We tabulate the mean nearest-neighbour distance and minimum optical phonon frequency for 13 crystals that contain antimony. Every entry was calculated. The method is PBE+D4, and the program is CP2K.

| crystal | structure | mean nearest-neighbour distance (Å) | min. optical phonon at Γ (cm⁻¹) |
|---|---|---|---|
| SrCaSbI | P4/mmm | 3.18 | 40.8 |
| Sb2Te2Se | R-3m | 3.00 | 51.4 |
| Bi2Sb2Te3Se3 | Pm | 2.94 | 37.0 |
| InAlSb2 | I-42d | 2.71 | 39.6 |
| Ca4Sb2O | I4/mmm | 2.68 | 79.9 |
| Ga4BiSb3 | P-4m2 | 2.68 | -88.9 |
| GaIn2SbAs2 | I-4m2 | 2.62 | 34.3 |
| Al2SbAs | P-4m2 | 2.53 | 75.5 |
| Al2SbAs | P3m1 | 2.52 | 54.2 |
| AlGaSbAs | R3m | 2.52 | 58.2 |
| AlGa2SbAs2 | I-4m2 | 2.51 | -143.3 |
| AlGaSbP | R3m | 2.44 | 59.8 |
| AlIn2Sb2N | P3m1 | 2.39 | 25.4 |

The minimum optical phonon frequency ranges from -143.3 cm⁻¹ to 79.9 cm⁻¹. The low end is AlGa2SbAs2. The high end is Ca4Sb2O. In this table, the minimum optical phonon frequency and the mean nearest-neighbour distance show no clear relation. 5 crystals contain gallium. Their mean minimum optical phonon frequency is -16.0 cm⁻¹. The mean for the others is 50.5 cm⁻¹.

Negative entries in the phonon table are imaginary frequencies. Such a frequency shows that the crystal is not stable in the given structure. Some of these crystals exist only on paper. Whether all of them can be made is not shown by such calculations.